For 7 elemental crystals, the maximum zone-centre phonon frequency without LO shift and mean nearest-neighbour distance were calculated with PBE+rVV10L, using VASP 6.6.1, and are collected in the table that follows.

| crystal | structure | max. phonon at Γ, no LO shift (cm⁻¹) | mean nearest-neighbour distance (Å) |
|---|---|---|---|
| Pb | hcp | 72.33 | 3.506 |
| Sn | hcp | 104.01 | 3.363 |
| Te | P3_121 | 125.92 | 2.917 |
| Te | P3_221 | 125.86 | 2.915 |
| Al | hcp | 296.15 | 2.826 |
| Ru | hcp | 258.49 | 2.645 |
| C | R-3m | 1574.91 | 1.424 |

In most cases, the crystals whose maximum zone-centre phonon frequency without LO shift is higher are those whose mean nearest-neighbour distance is smaller. One exception is Te (P3_121). Its maximum zone-centre phonon frequency without LO shift of 125.92 cm⁻¹ exceeds the 125.86 cm⁻¹ of Te (P3_221), while its mean nearest-neighbour distance, at 2.917 Å, is larger than that of Te (P3_221), at 2.915 Å. Among these crystals, Pb has the largest mean nearest-neighbour distance and C the smallest.